The table covers 10 selenium-doped crystals. Each row gives the distance to the site's neighbours, change in volume per atom, substitution energy and gap between filled and empty levels as calculated with PBEsol in the unnamed code.

```
crystal    crystal structure                                                                defect  mean distance to neighbours (Å)  change in volume (%)  substitution energy (eV)  gap between filled and empty levels (eV)
SiO2                P4_2/mnm                                            Se-doped, cell of 24 atoms                           1.9636                 5.841                      8.54                                     3.091
Si2N2O                Cmc2_1                                            Se-doped, cell of 60 atoms                           2.2204                 1.115                      4.69                                     4.511
ZnS                      R3m                                            Se-doped, cell of 30 atoms                           2.6196                 2.245                      3.43                                     1.302
MgGeAs2                I-42d                                            Se-doped, cell of 32 atoms                           2.6136                 1.415                      1.67                                     0.330
Ge                  P4_32_12                                            Se-doped, cell of 48 atoms                           2.6302                 0.630                      0.61                                     0.000
SiB3                    Imma                                            Se-doped, cell of 64 atoms                           2.0592                 0.967                      0.50                                     0.985
CdHgS2                Pna2_1                                            Se-doped, cell of 32 atoms                           2.6285                 0.828                      0.10                                     0.246
CdTe                  P3_121                                            Se-doped, cell of 24 atoms                           2.6880                −1.549                     −0.29                                     0.048
BaLiP                  P-62m                                            Se-doped, cell of 27 atoms                           3.0839                 0.225                     −0.56                                     0.000
AlIn3Sb3N                R3m  Se-doped, +1.2% biaxial strain in the (0001) plane, cell of 32 atoms                           2.5445                 2.331                     −1.95                                     0.000
```

There is a tendency for the gap between filled and empty levels to be larger where the substitution energy is higher. An exception to this is Se-doped Ge compared with Se-doped CdHgS2. Its substitution energy is higher (0.61 eV against 0.10 eV), and still its gap between filled and empty levels (0.000 eV) is smaller than that of Se-doped CdHgS2 (0.246 eV). Of these crystals, 3 contain silicon. Their mean gap between filled and empty levels is 2.862 eV, while the others have a mean of 0.275 eV. The defect energies are for neutral defects, with atoms exchanged against the pure elements.